# Density, band gap and lattice parameter a of crystals of space group Fm-3m that contain oxygen: calculated values

The table lists the density, band gap and lattice parameter a of 9 crystals of space group Fm-3m that contain oxygen, calculated with PBEsol+U in VASP.

| crystal | density (g/cm³) | band gap (eV) | a (Å) |
|---|---|---|---|
| Sr2ZrTiO6 | 5.236 | 2.7 | 8.044 |
| WMoO6 | 5.699 | 0.3 | 7.594 |
| Ba2ZrTiO6 | 6.141 | 2.6 | 8.200 |
| Ba2ZnTeO6 | 7.105 | 0.8 | 8.077 |
| Ba2TiPbO6 | 7.253 | 1.4 | 8.306 |
| Ba2HfTiO6 | 7.282 | 2.7 | 8.166 |
| La2AlRuO6 | 7.350 | 0.0 | 7.683 |
| Ba2FePbO6 | 7.624 | 0.0 | 8.203 |
| TiSnPb2O6 | 8.703 | 2.6 | 8.024 |

We found no systematic connection between the lattice parameter a and the band gap here. Despite a similar lattice parameter a, 8.200 Å for Ba2ZrTiO6 and 8.203 Å for Ba2FePbO6, their band gap differed markedly, at 2.6 eV and 0.0 eV. A mean lattice parameter a of 8.190 Å was found for the 5 crystals that contain barium, and one of 7.836 Å for the rest.